# Results for crystals that contain oxygen: longitudinal speed of sound and shear modulus

For 7 crystals that contain oxygen, longitudinal speed of sound and shear modulus were calculated with PET-OMat-S in UPET. The table sums up what came out.

| crystal | structure | longitudinal speed of sound (km/s) | shear modulus (GPa) |
|---|---|---|---|
| CdCo2O3 | P3m1 | 5.1 | 24.3 |
| FeRuBi2O6 | R3 | 4.2 | 33.2 |
| MnZn6O8 | Fm-3m | 6.1 | 55.5 |
| SrNiSi2O6 | C2/c | 6.8 | 63.7 |
| Sr2TaGaO6 | Fm-3m | 6.4 | 86.7 |
| ZrHf3O8 | P2/m | 6.4 | 96.2 |
| La4Al3FeO12 | Im-3m | 7.1 | 117.0 |

Sorting by shear modulus mostly sorts by longitudinal speed of sound as well: crystals with a higher shear modulus generally show a higher longitudinal speed of sound. Compare ZrHf3O8 with SrNiSi2O6: ZrHf3O8 has the higher shear modulus, 96.2 GPa against 63.7 GPa, and still its longitudinal speed of sound is lower, 6.4 km/s against 6.8 km/s.